## Computed refractive index, effective hole mass, static permittivity and elastic constant C12 for crystals of space group P-43m

Using the unnamed code, I obtained the refractive index, effective hole mass, static permittivity and elastic constant C12 of 7 crystals of space group P-43m at the PBEsol level. These calculated values are listed in the table.

| crystal | long-wavelength refractive index | hole mass (mₑ) | static relative permittivity | C12 (GPa) |
|---|---|---|---|---|
| ZnBe3Se4 | 2.53 | 0.4 | 8.5 | 55 |
| B4PN3 | 2.48 | 0.4 | 8.4 | 144 |
| Mg3ZnSe4 | 2.31 | 0.4 | 8.0 | 44 |
| Zn3BeS4 | 2.43 | 0.5 | 8.7 | 66 |
| Be4Se3O | 2.48 | 0.5 | 9.8 | 66 |
| TaCu3Se4 | 2.74 | 0.6 | 7.8 | 17 |
| TaCu3S4 | 2.54 | 0.8 | 6.7 | 15 |

At 144 GPa, the elastic constant C12 of B4PN3 is the highest in the table. The lowest elastic constant C12, 15 GPa, belongs to TaCu3S4. I observe a general tendency for the elastic constant C12 to be higher in crystals whose static permittivity is higher, with some exceptions. The trend breaks down for Zn3BeS4 relative to B4PN3. Its static permittivity is higher, at 8.7 against 8.4, but its elastic constant C12 is lower, at 66 GPa against 144 GPa.